## Maximum gap near the Fermi level and maximum atomic spin moment of point defects in crystals that contain oxygen

Listed below are 12 point defects in crystals that contain oxygen together with their maximum gap near the Fermi level and maximum atomic spin moment. All values were obtained from WC calculations performed in SIESTA. The crystal structures were relaxed beforehand with PBE.

| crystal | crystal structure | defect | max. gap near the Fermi level (eV) | max. spin moment of an atom (μB) |
|---|---|---|---|---|
| Al2O3 | C2/m | Zr-doped, cell of 30 atoms | 3.554 | 0.616 |
| Li3PO4 | Pmn2_1 | Si-doped, cell of 32 atoms | 5.568 | 0.220 |
| HfO2 | P2_1/c | Hf vacancy, cell of 23 atoms | 3.600 | 0.806 |
| YTaO4 | P2/c | Cl-doped, cell of 24 atoms | 3.415 | 0.491 |
| SiGeN2O | Cm | Ga-doped, cell of 30 atoms | 3.071 | 0.236 |
| LaAlO3 | I4/mcm | F interstitial, cell of 41 atoms | 2.148 | 0.443 |
| Zr3HfO8 | I-42m | Zr vacancy (site 1 of 2), cell of 23 atoms | 3.568 | 0.607 |
| SiO2 | P4_12_12 | H interstitial, cell of 25 atoms | 3.829 | 0.892 |
| Ba2ScTaO6 | Amm2 | P-doped, cell of 30 atoms | 1.040 | 0.668 |
| BaSr2P2O8 | R-3m | Sr vacancy, cell of 25 atoms | 5.082 | 0.302 |
| AlGaO3 | R3c | Pb-doped, cell of 40 atoms | 1.604 | 0.237 |
| TaNbAl2N4O2 | P1 | N vacancy (site 4 of 4), cell of 29 atoms | 1.531 | 0.493 |

No systematic connection between the maximum gap near the Fermi level and the maximum atomic spin moment is apparent in these data. Of the crystals listed, the H interstitial in SiO2 has the largest maximum atomic spin moment (0.892 μB) and Si-doped Li3PO4 the smallest (0.220 μB).